The table below gives the Fermi velocity and density of states near the Fermi level of 7 crystals that contain tungsten, calculated with WC in GPAW 26.7.0. Each structure had already been relaxed with PBE, and these calculations were performed on the resulting geometries.

| crystal | structure | mean Fermi velocity (×10⁵ m/s) | DOS within 0.2 eV of the Fermi level (states/eV per atom) |
|---|---|---|---|
| NbW | Cmme | 5.93 | 0.6 |
| TiWCN | R3m | 6.17 | 0.3 |
| WMoN2 | P4/mmm | 5.20 | 0.8 |
| CrWCN | R3m | 3.94 | 0.3 |
| TiWN2 | P4/mmm | 6.33 | 0.6 |
| WSiC2 | R3m | 3.38 | 0.4 |
| WMoN2 | P-6m2 | 6.13 | 0.5 |

In this table the density of states near the Fermi level and the Fermi velocity vary without any obvious connection to one another. The Fermi velocity ranges from 3.38 ×10⁵ m/s for WSiC2 up to 6.33 ×10⁵ m/s for TiWN2. A mean Fermi velocity of 4.50 ×10⁵ m/s is found for the 3 crystals that contain carbon, and one of 5.90 ×10⁵ m/s for those that do not.